**Results for crystals that contain vanadium: degree of spin polarisation near the Fermi level, density of states near the Fermi level and net spin moment per atom**

In this table you will find 6 crystals that contain vanadium. I computed their degree of spin polarisation near the Fermi level, density of states near the Fermi level and net spin moment per atom with revTPSS, running VASP 6.6.1. The column with the mean atomic mass needs no calculation, since the formula already fixes it.

```
crystal      structure  degree of spin polarisation (%)  mean atomic mass (u)  DOS within 0.2 eV of the Fermi level (states/eV per atom)  net moment per atom (μB)
Ta2NbV2CrC4         Pm                               21                 65.67                                                       0.52                     0.106
TaVN2           P4/mmm                               27                 64.98                                                       0.54                     0.338
VSn2            P6_222                                9                 96.12                                                       0.54                     0.282
HfVSiC             R3m                                1                 67.38                                                       0.58                     0.142
NbVN2           P4/mmm                               30                 42.97                                                       0.64                     0.296
VPb2            P6_222                                4                155.11                                                       0.68                     0.473
```

On the whole, crystals with a larger net spin moment per atom also have a higher density of states near the Fermi level, though the rule is not strict. Compare TaVN2 and HfVSiC. The net spin moment per atom is 0.338 μB for TaVN2 and 0.142 μB for HfVSiC, the density of states near the Fermi level 0.54 states/eV per atom and 0.58 states/eV per atom. Here the crystal with the larger net spin moment per atom has the lower density of states near the Fermi level, contrary to the trend. Of the crystals in the table, VPb2 has the highest density of states near the Fermi level (0.68 states/eV per atom) and Ta2NbV2CrC4 the lowest (0.52 states/eV per atom).